Listed: density of states near the Fermi level and defect formation energy of 12 point defects in crystals that contain zirconium, computed with r2SCAN in VASP.

<table>
<tr><th>crystal</th><th>crystal structure</th><th>defect</th><th>DOS within 0.4 eV of the Fermi level (states/eV per atom)</th><th>defect formation energy (eV)</th></tr>
<tr><td>ZrHf3C4</td><td>Pmmm</td><td>Hf vacancy (site 1 of 2), cell of 31 atoms</td><td>0.24</td><td>9.61</td></tr>
<tr><td>Zr3TaC4</td><td>R-3m</td><td>Zr vacancy (site 1 of 2), cell of 31 atoms</td><td>0.23</td><td>8.12</td></tr>
<tr><td>ZrHfCN</td><td>P3m1</td><td>Hf vacancy, cell of 35 atoms</td><td>0.28</td><td>6.35</td></tr>
<tr><td>ZrTaC2</td><td>R-3m</td><td>Zr vacancy, cell of 27 atoms</td><td>0.20</td><td>6.06</td></tr>
<tr><td>Zr2HfTiSi4</td><td>Pm</td><td>Si interstitial, cell of 33 atoms</td><td>0.33</td><td>4.11</td></tr>
<tr><td>ZrHfN2</td><td>P-6m2</td><td>Hf vacancy, cell of 47 atoms</td><td>0.25</td><td>4.00</td></tr>
<tr><td>ZrTiN2</td><td>Amm2</td><td>N vacancy (site 2 of 6), cell of 23 atoms</td><td>0.42</td><td>3.45</td></tr>
<tr><td>ZrHfTi2N4</td><td>I-4m2</td><td>Ti vacancy (site 2 of 2), cell of 31 atoms</td><td>0.36</td><td>2.37</td></tr>
<tr><td>Zr3Hf2N5</td><td>C2/m</td><td>Hf vacancy, cell of 29 atoms</td><td>0.24</td><td>2.17</td></tr>
<tr><td>ZrAl3</td><td>I4/mmm</td><td>C interstitial, cell of 41 atoms</td><td>0.26</td><td>1.37</td></tr>
<tr><td>ZrSi</td><td>Pnma</td><td>Si vacancy, cell of 31 atoms</td><td>0.43</td><td>0.96</td></tr>
<tr><td>Zr2Ga</td><td>I4/mcm</td><td>O interstitial, cell of 25 atoms</td><td>0.79</td><td>−5.33</td></tr>
</table>

A tendency is seen: as the defect formation energy rises, the density of states near the Fermi level mostly falls. The trend is not followed by the Si interstitial in Zr2HfTiSi4 and the Hf vacancy in Zr3Hf2N5. The defect formation energy of the Si interstitial in Zr2HfTiSi4 is higher (4.11 eV, against 2.17 eV for the Hf vacancy in Zr3Hf2N5), while the density of states near the Fermi level of the Si interstitial in Zr2HfTiSi4, at 0.33 states/eV per atom, is higher than the 0.24 states/eV per atom of the Hf vacancy in Zr3Hf2N5.

The tendency is also broken by the N vacancy in ZrTiN2 and the C interstitial in ZrAl3. The defect formation energy of the N vacancy in ZrTiN2 is higher than that of the C interstitial in ZrAl3 (3.45 eV compared with 1.37 eV), yet the N vacancy in ZrTiN2 shows a higher density of states near the Fermi level (0.42 states/eV per atom compared with 0.26 states/eV per atom). The 4 crystals that contain carbon have a mean defect formation energy of 7.53 eV, the others a mean of 1.64 eV. Of all entries, the Hf vacancy in ZrHf3C4 has the highest defect formation energy (9.61 eV) and the O interstitial in Zr2Ga the lowest (−5.33 eV).

The defects carry no charge. Atoms are exchanged with the pure elements in the energies given.